### Point defects in crystals that contain nitrogen: distance to the site's neighbours and change in volume per atom

This table contains 9 point defects in crystals that contain nitrogen and their distance to the site's neighbours and change in volume per atom, each calculated with PET-MAD-S 1.6 in UPET 0.3.1.

\begin{tabular}{lrrrr}
\hline
crystal & crystal structure & defect & mean distance to neighbours (Å) & change in volume (\%) \\
\hline
TiMoN & I-4m2 & 25\% C, +0.8\% biaxial strain in the (001) plane & 2.11 & 1.53 \\
Sc5AlN6 & P2/m & Ti-doped, cell of 24 atoms & 2.16 & -1.09 \\
ZrHfCN & R3m & B-doped, cell of 28 atoms & 2.32 & 0.86 \\
TaNb2N3 & Cm & 16.7\% W & 2.20 & -0.58 \\
NbN & NiAs type & Sn-doped, cell of 36 atoms & 2.35 & 1.66 \\
Sc3Al2GaN6 & Cm & 16.7\% O & 2.01 & -2.14 \\
ZrTiN2 & C2/m & 25\% Nb & 2.23 & -1.77 \\
Ti8Al4CN3 & P-3m1 & 25\% Ga & 2.90 & -0.43 \\
GaInN2 & R3m & 25\% O & 2.04 & 2.23 \\
\hline
\end{tabular}

Of the crystals listed, Ti8Al4CN3 with 25% Ga has the largest distance to the site's neighbours (2.90 Å) and Sc3Al2GaN6 with 16.7% O the smallest distance to the site's neighbours (2.01 Å). In these data, the change in volume per atom gives no clear indication of the distance to the site's neighbours.